This table holds Fermi velocity, mean nearest-neighbour distance and density of states near the Fermi level for 9 crystals of space group P4/mmm. The calculations used WC as implemented in Quantum ESPRESSO 7.5.

| crystal | mean Fermi velocity (×10⁵ m/s) | mean nearest-neighbour distance (Å) | DOS within 0.2 eV of the Fermi level (states/eV per atom) |
|---|---|---|---|
| GaAlSb2 | 8.499 | 2.84 | 0.549 |
| GaAlP2 | 6.076 | 2.53 | 0.491 |
| SnPb | 12.071 | 3.08 | 0.585 |
| ZrRuSi2 | 5.072 | 2.75 | 0.534 |
| HfTaC2 | 7.974 | 2.26 | 0.268 |
| CuPt | 3.954 | 2.63 | 0.907 |
| TiTaC2 | 6.865 | 2.19 | 0.296 |
| NiPt | 3.156 | 2.61 | 1.507 |
| ZrTaC2 | 7.487 | 2.27 | 0.286 |

In mean nearest-neighbour distance, TiTaC2 sits at the bottom with 2.19 Å. SnPb sits at the top with 3.08 Å. In most cases, the crystal with the higher density of states near the Fermi level also has the larger mean nearest-neighbour distance. Not all crystals follow this. NiPt has a higher density of states near the Fermi level than GaAlSb2, 1.507 states/eV per atom against 0.549 states/eV per atom. Its mean nearest-neighbour distance, 2.61 Å, is still smaller than the 2.84 Å of GaAlSb2. Replacing one element by the next in its group does not move the mean nearest-neighbour distance in one direction (TiTaC2 2.19 Å, ZrTaC2 2.27 Å, HfTaC2 2.26 Å).